I ran 10 crystals of space group I-42d through the unnamed code at the HSE06 level. The table gives their minimum direct gap, volume per atom and maximum zone-centre phonon frequency without LO shift.

| crystal | minimum direct gap (eV) | volume per atom (Å³) | max. phonon at Γ, no LO shift (cm⁻¹) |
|---|---|---|---|
| AlAuS2 | 1.90 | 20.902 | 446 |
| GePbP2 | 0.50 | 23.800 | 388 |
| CdSiAs2 | 1.42 | 23.989 | 395 |
| ZnGeP2 | 2.06 | 20.121 | 402 |
| ZnSnAs2 | 0.67 | 25.516 | 236 |
| AlCuSe2 | 2.28 | 21.933 | 370 |
| SiO2 | 7.60 | 15.368 | 1154 |
| AlCuTe2 | 2.23 | 27.657 | 324 |
| SiPbAs2 | 0.47 | 24.984 | 410 |
| MgGeP2 | 2.11 | 22.028 | 393 |

If you sort by maximum zone-centre phonon frequency without LO shift, the volume per atom mostly drops as you go. A higher maximum zone-centre phonon frequency without LO shift tends to mean a smaller volume per atom. It doesn't hold for every pair. SiPbAs2 has a maximum zone-centre phonon frequency without LO shift of 410 cm⁻¹ and AlCuSe2 one of 370 cm⁻¹. Still, the volume per atom of SiPbAs2 (24.984 Å³) is larger than that of AlCuSe2 (21.933 Å³).